## Computed lattice parameter c, band gap and volume per atom of selected crystals of space group P2/c that contain oxygen

The lattice parameter c, band gap and volume per atom given here for 14 crystals of space group P2/c that contain oxygen are calculated values (PBE, the unnamed code).

| crystal | c (Å) | band gap (eV) | volume per atom (Å³) |
|---|---|---|---|
| ZrSiO4 | 5.43 | 3.476 | 11.5 |
| MgWO4 | 4.97 | 3.327 | 11.3 |
| ZrTiO4 | 5.83 | 2.779 | 13.1 |
| YTaO4 | 5.33 | 4.091 | 12.6 |
| LuTaO4 | 5.26 | 4.363 | 12.7 |
| TaInO4 | 5.22 | 3.546 | 12.5 |
| ScNbO4 | 5.12 | 3.514 | 11.9 |
| ZrHfO4 | 6.06 | 4.128 | 14.5 |
| ScTaO4 | 5.15 | 4.085 | 11.9 |
| MnMoO4 | 4.98 | 0.218 | 11.5 |
| HfSnO4 | 6.04 | 3.175 | 14.3 |
| GdTaO4 | 5.39 | 3.327 | 12.9 |
| ZrGeO4 | 5.73 | 3.327 | 12.7 |
| ZnSnO3 | 5.54 | 0.000 | 11.7 |

The volume per atom tends to increase with the lattice parameter c: crystals whose lattice parameter c is larger mostly have a larger volume per atom. One deviation concerns ZrSiO4 and TaInO4: with 5.43 Å against 5.22 Å, ZrSiO4 has the larger lattice parameter c, yet its volume per atom, 11.5 Å³, is smaller than the 12.5 Å³ of TaInO4. A further exception is ZnSnO3: its lattice parameter c of 5.54 Å is larger than that of LuTaO4 (5.26 Å), yet its volume per atom of 11.7 Å³ is smaller than that of LuTaO4 (12.7 Å³).